Crystals of space group I-4m2: minimum direct gap and volume per atom

Below are calculated values of minimum direct gap and volume per atom for 16 crystals of space group I-4m2. The calculations used PBE in GPAW. Mean atomic masses are taken from the formulas.

```json
[
  {"crystal": "HfSi2GeO8", "mean atomic mass (u)": 36.27, "minimum direct gap (eV)": 1.26, "volume per atom (Å³)": 10.50},
  {"crystal": "Al2GaN3", "mean atomic mass (u)": 27.62, "minimum direct gap (eV)": 2.94, "volume per atom (Å³)": 11.19},
  {"crystal": "ZrHfTiSiO8", "mean atomic mass (u)": 39.47, "minimum direct gap (eV)": 3.68, "volume per atom (Å³)": 11.83},
  {"crystal": "LaNbSi2O8", "mean atomic mass (u)": 34.66, "minimum direct gap (eV)": 2.37, "volume per atom (Å³)": 12.19},
  {"crystal": "NaAlH4", "mean atomic mass (u)": 9.00, "minimum direct gap (eV)": 2.25, "volume per atom (Å³)": 12.19},
  {"crystal": "Si2SnC3", "mean atomic mass (u)": 35.15, "minimum direct gap (eV)": 1.73, "volume per atom (Å³)": 12.28},
  {"crystal": "Si2PbC3", "mean atomic mass (u)": 49.90, "minimum direct gap (eV)": 1.12, "volume per atom (Å³)": 12.84},
  {"crystal": "YTaO4", "mean atomic mass (u)": 55.64, "minimum direct gap (eV)": 3.04, "volume per atom (Å³)": 14.95},
  {"crystal": "Si2Ge", "mean atomic mass (u)": 42.93, "minimum direct gap (eV)": 0.62, "volume per atom (Å³)": 21.55},
  {"crystal": "Ga3AsP2", "mean atomic mass (u)": 57.67, "minimum direct gap (eV)": 0.97, "volume per atom (Å³)": 22.16},
  {"crystal": "YGeSbS4", "mean atomic mass (u)": 58.79, "minimum direct gap (eV)": 0.34, "volume per atom (Å³)": 23.49},
  {"crystal": "Si2Sn", "mean atomic mass (u)": 58.29, "minimum direct gap (eV)": 0.34, "volume per atom (Å³)": 25.17},
  {"crystal": "RbGa3", "mean atomic mass (u)": 73.66, "minimum direct gap (eV)": 0.30, "volume per atom (Å³)": 26.26},
  {"crystal": "Sc2GeTe4", "mean atomic mass (u)": 96.13, "minimum direct gap (eV)": 0.24, "volume per atom (Å³)": 29.23},
  {"crystal": "LaAlSe3", "mean atomic mass (u)": 80.56, "minimum direct gap (eV)": 0.36, "volume per atom (Å³)": 30.19},
  {"crystal": "MgZn2Te3", "mean atomic mass (u)": 89.64, "minimum direct gap (eV)": 1.39, "volume per atom (Å³)": 31.00}
]
```

Crystals with a larger volume per atom mostly have a higher mean atomic mass as well. The tendency has exceptions. Compare NaAlH4 with HfSi2GeO8. The volume per atom of NaAlH4 is larger, at 12.19 Å³ versus 10.50 Å³. Its mean atomic mass, at 9.00 u versus 36.27 u, is lower all the same.